Table of outward shift of the neighbours, defect formation energy and maximum shift of a host atom for thallium vacancies

For 8 thallium vacancies, the table lists outward shift of the neighbours, defect formation energy and maximum shift of a host atom as calculated at the PBEsol level in VASP.

| crystal | crystal structure | defect | mean outward shift of neighbours (Å) | defect formation energy (eV) | max. shift of a host atom (Å) |
|---|---|---|---|---|---|
| ZnGaTlO4 | R3m | Tl vacancy, cell of 27 atoms | 0.164 | 6.22 | 0.21 |
| Ti3TlC | Pm-3m | Tl vacancy, cell of 34 atoms | -0.032 | 3.56 | 0.04 |
| AlTlF4 | I4/mcm | Tl vacancy, cell of 23 atoms | 0.261 | 2.85 | 0.39 |
| Al3Tl3SbAs2P3 | P31m | Tl vacancy (next to 3 P and 1 Sb), cell of 35 atoms | -0.303 | 2.81 | 0.34 |
| TlPt5Si | P4/mmm | Tl vacancy, +2.25% biaxial strain in the (001) plane, cell of 27 atoms | -0.077 | 2.52 | 0.13 |
| Tl3IBr2 | P-6m2 | Tl vacancy (next to 3 Br and 3 I), cell of 23 atoms | 0.087 | 1.59 | 0.32 |
| TlBiS2 | R-3m | Tl vacancy, cell of 27 atoms | 0.031 | 1.33 | 0.06 |
| InTlS2 | R-3m | Tl vacancy, cell of 27 atoms | 0.012 | 0.98 | 0.09 |

Sorting by defect formation energy does not bring the maximum shift of a host atom into any clear order.

All defects here are neutral. Their energies refer to atoms exchanged with the pure elements.